# Results for films that contain germanium: work function and density of states near the Fermi level

Each of the 11 films that contain germanium below is given with its work function and density of states near the Fermi level. These were calculated with PBEsol in VASP 6.6.1. Before these calculations, all crystal structures had been relaxed with PBE.

```
crystal               crystal structure                     film  work function (eV)  DOS within 0.2 eV of the Fermi level (states/eV per atom)
Ti3TlAg2Ge3(10-10)                    –  12 Å, Tl at the surface                 3.6                                                      0.912
TiGe2(001)                         Fddd                   13.2 Å                 4.2                                                      0.726
Co2SiGe(100)                       C2/m                   17.3 Å                 4.5                                                      0.623
ZrNiGe2(100)                     Pmn2_1                    5.9 Å                 4.2                                                      0.585
Ta2Ni5Pd5Si5Ge3(100)                  –   8 Å, Ta at the surface                 4.4                                                      0.530
PdGe(001)                          Pnma                    9.5 Å                 4.6                                                      0.520
HfTiSi2Ge2(110)                    F222                   10.9 Å                 4.0                                                      0.508
Si3Ge4Sn2C(010)                    Imm2                    6.0 Å                 4.8                                                      0.405
NiSiGe(110)                half-Heusler                    9.9 Å                 4.8                                                      0.355
NiPtGe2(110)                     Pmc2_1                   12.4 Å                 4.7                                                      0.336
NiPdSiGe(110)                      Pmm2                    9.4 Å                 4.8                                                      0.285
```

- The work function and the density of states near the Fermi level tend to run opposite. A larger work function usually comes with a lower density of states near the Fermi level.
- An exception is Co2SiGe(100). It has a larger work function than HfTiSi2Ge2(110) (4.5 eV and 4.0 eV), yet a higher density of states near the Fermi level (0.623 states/eV per atom and 0.508 states/eV per atom).
- Si3Ge4Sn2C(010) and NiPtGe2(110) likewise do not follow the tendency. With 4.8 eV, the work function of Si3Ge4Sn2C(010) is larger than the 4.7 eV of NiPtGe2(110). Its density of states near the Fermi level of 0.405 states/eV per atom is nonetheless higher than 0.336 states/eV per atom.
- Of these crystals, 3 contain titanium. Their mean density of states near the Fermi level is 0.715 states/eV per atom, against 0.455 states/eV per atom for the others.